## On the electron–phonon coupling constant and c-axis Drude plasma energy of crystals of space group P6_3/mmc

The table below lists the electron–phonon coupling constant and c-axis Drude plasma energy of 9 crystals of space group P6_3/mmc, all calculated at the r2SCAN level with the unnamed code.

| crystal | electron–phonon coupling λ | c-axis Drude plasma energy (eV) |
|---|---|---|
| ReB2 | 0.23 | 8.534 |
| Hf2S | 0.30 | 2.993 |
| SrPtAs | 0.85 | 1.373 |
| Rh | 0.45 | 8.415 |
| Cd | 0.74 | 8.524 |
| Zr2S | 0.30 | 3.071 |
| Ti2In | 0.75 | 4.415 |
| Au | 0.23 | 8.854 |
| Ag | 0.15 | 9.226 |

No crystal in the table exceeds SrPtAs in electron–phonon coupling constant (0.85), and none falls below Ag (0.15). There is a general tendency for the electron–phonon coupling constant to be smaller in those crystals whose c-axis Drude plasma energy is higher. Compare Cd with Hf2S: the c-axis Drude plasma energy is higher for Cd (8.524 eV, against 2.993 eV), whereas the electron–phonon coupling constant is larger (0.74, against 0.30).